# Computed density, volume per atom and band gap of crystals of space group Pm

We computed density, volume per atom and band gap with PBE in VASP 6.6.1 for 10 crystals of space group Pm, and the table gives the results.

| crystal | density (g/cm³) | volume per atom (Å³) | band gap (eV) |
|---|---|---|---|
| BiTe | 6.6 | 42.29 | 0.0 |
| Sc4BP3 | 3.4 | 17.39 | 0.0 |
| AlTl2O4 | 7.1 | 16.74 | 0.0 |
| MgPtS3 | 4.4 | 23.69 | 0.0 |
| Pd3PtB2 | 11.4 | 13.00 | 0.0 |
| Rb3NaO2 | 3.2 | 26.85 | 0.6 |
| BaBe5H10 | 2.2 | 9.23 | 0.8 |
| GaAl3As4 | 4.0 | 23.60 | 1.1 |
| Al3S4I | 2.7 | 26.14 | 1.2 |
| MgSiH2O4 | 3.3 | 7.42 | 4.7 |

- If we split the table, the 3 crystals that contain oxygen average 1.8 eV in band gap, the remaining ones 0.4 eV.
- For most of these crystals, a higher density goes along with a smaller band gap.
- The tendency does not hold for MgSiH2O4 compared with BaBe5H10. Although the density of MgSiH2O4 is higher, at 3.3 g/cm³ against 2.2 g/cm³, its band gap of 4.7 eV is larger than the 0.8 eV of BaBe5H10.

Keep in mind that PBE tends to give band gaps smaller than the measured values. PBE usually gives volumes slightly larger than measured, and so densities slightly too low.